**Computed minimum direct gaps for crystals of space group Cm**

For 7 crystals of space group Cm, the table gives the minimum direct gaps as calculated with PBE in VASP. The structures come from a prior relaxation with PBEsol. The calculations do not produce the mean atomic mass, which follows from the chemical formula.

```
crystal,mean atomic mass (u),minimum direct gap (eV)
GaAl3N4,25.8,3.5
Ga3AlN4,36.5,2.4
Ge6TeSe5,79.9,0.3
HfSiC2,57.6,0.9
Pb2Bi2Te5,163.4,0.2
AlGaIn3P5,59.6,1.2
Ge2Bi2Te5,133.5,0.3
```

The minimum direct gap ranges from 0.2 eV for Pb2Bi2Te5 to 3.5 eV for GaAl3N4. Crystals with a higher mean atomic mass tend to have a smaller minimum direct gap, although the trend is not strict. Compared with HfSiC2, AlGaIn3P5 has a higher mean atomic mass (59.6 u against 57.6 u) but a larger minimum direct gap (1.2 eV against 0.9 eV), contrary to the trend. For the 3 crystals that contain gallium, we find a mean minimum direct gap of 2.4 eV. The remaining crystals average 0.4 eV.